Crystals that contain cobalt: net spin moment per atom and band gap on the k-point mesh

Calculations with r2SCAN in VASP 6.6.1 supplied the net spin moment per atom and band gap on the k-point mesh for the 18 crystals that contain cobalt listed here. The crystal structures used here had previously been relaxed with PBE+U. Gaps under 0.1 eV are given as zero. The mean atomic mass is included for reference. It depends only on the formula and not on any calculation.

| crystal | structure | mean atomic mass (u) | net moment per atom (μB) | gap on the k-point mesh (eV) |
|---|---|---|---|---|
| Ba3CoSb2O9 | P6_3/mmc | 57 | 0.200 | 1.5 |
| BaLaCoO4 | Aea2 | 57 | 0.000 | 0.8 |
| CoAu2F8 | P2_1/c | 55 | 0.000 | 0.9 |
| InCoO2 | P4_12_12 | 51 | 0.000 | 0.0 |
| Cs2Co3SnF12 | R-3m | 44 | 0.167 | 1.6 |
| Sr2Co3O5 | C2/m | 43 | 0.000 | 0.0 |
| LiCoPbF6 | P321 | 43 | 0.148 | 0.8 |
| Ca2TaCoO6 | P2_1/m | 42 | 0.000 | 0.9 |
| Co5HgF12 | Cmmm | 40 | 0.833 | 0.0 |
| Sr4Co6SO16 | Fmm2 | 37 | 0.000 | 0.5 |
| Rb2CoSi2O6 | C222_1 | 35 | 0.273 | 2.2 |
| KCoGe2O6 | C2/c | 34 | 0.000 | 1.1 |
| SrCrCoF7 | C2 | 33 | 0.000 | 1.9 |
| VCo2MoO8 | C2/m | 33 | 0.083 | 0.0 |
| K4CoNi3F12 | Im-3m | 31 | 0.050 | 1.8 |
| Na3CoNi4O8 | C2/m | 31 | 0.125 | 0.0 |
| K2FeCoF7 | Imma | 30 | 0.182 | 0.6 |
| Li2VCoF7 | Imma | 23 | 0.091 | 0.8 |

Within this set, net spin moment per atom and mean atomic mass vary without an evident link.